Listed here are elastic constant C13 and transverse speed of sound for 11 crystals of space group P-4m2. The values were obtained from calculations with PBEsol in GPAW.

| crystal | C13 (GPa) | transverse speed of sound (km/s) |
|---|---|---|
| Cd2TeSe | 41 | 1.60 |
| GaTlSb2 | 34 | 1.75 |
| MgZnTe2 | 36 | 1.85 |
| In3AgP2Te2 | 46 | 1.91 |
| In3CuP2Te2 | 47 | 2.15 |
| GaAlAs2 | 53 | 3.01 |
| TiSnC2 | 119 | 3.11 |
| AlInP2 | 60 | 3.20 |
| Si7Sn | 57 | 4.18 |
| Si3Ge | 58 | 4.32 |
| GeC3 | 143 | 6.62 |

In general, the elastic constant C13 is higher where the transverse speed of sound is higher. One exception is given by Si7Sn and TiSnC2, with values of transverse speed of sound of 4.18 km/s and 3.11 km/s and values of elastic constant C13 of 57 GPa and 119 GPa. Here the crystal with the higher transverse speed of sound, Si7Sn, has the lower elastic constant C13. GeC3 shows the highest transverse speed of sound of the table and Cd2TeSe the lowest.